### Bulk modulus, maximum zone-centre phonon frequency without LO shift and Drude plasma energy of crystals that contain molybdenum

The table below lists the bulk modulus, maximum zone-centre phonon frequency without LO shift and Drude plasma energy of 8 crystals that contain molybdenum, which I calculated with PBEsol in the unnamed plane-wave code.

```
crystal           bulk modulus (GPa)  max. phonon at Γ, no LO shift (cm⁻¹)  Drude plasma energy (eV)
Cu2RuMo (P4/mmm)                 234                                 258.9                       6.0
NbMoSi4 (Cmmm)                   200                                 391.5                       4.0
TaMo (Cmmm)                      243                                 225.2                       8.0
AlNiRuMo (P4mm)                  229                                 325.6                       4.8
TaNbMo4 (Cmmm)                   254                                 271.0                       7.1
HfMoCO (P3m1)                    265                                 683.0                       2.5
HfTaMoC3 (Imm2)                  315                                 665.8                       5.7
Ti2AlMo (P4/mmm)                 146                                 315.7                       4.2
```

- TaMo had the highest Drude plasma energy in the table (8.0 eV), and HfMoCO had the lowest Drude plasma energy (2.5 eV).
- The Drude plasma energy and the maximum zone-centre phonon frequency without LO shift tended to move in opposite directions: where the Drude plasma energy was higher, the maximum zone-centre phonon frequency without LO shift was mostly lower.
- HfTaMoC3 and Ti2AlMo did not fit this. The Drude plasma energy of HfTaMoC3 was higher (5.7 eV against 4.2 eV), but its maximum zone-centre phonon frequency without LO shift was higher, 665.8 cm⁻¹ against 315.7 cm⁻¹.
- Taking only the 3 crystals that contain tantalum, I got a mean Drude plasma energy of 6.9 eV. The others gave a mean of 4.3 eV.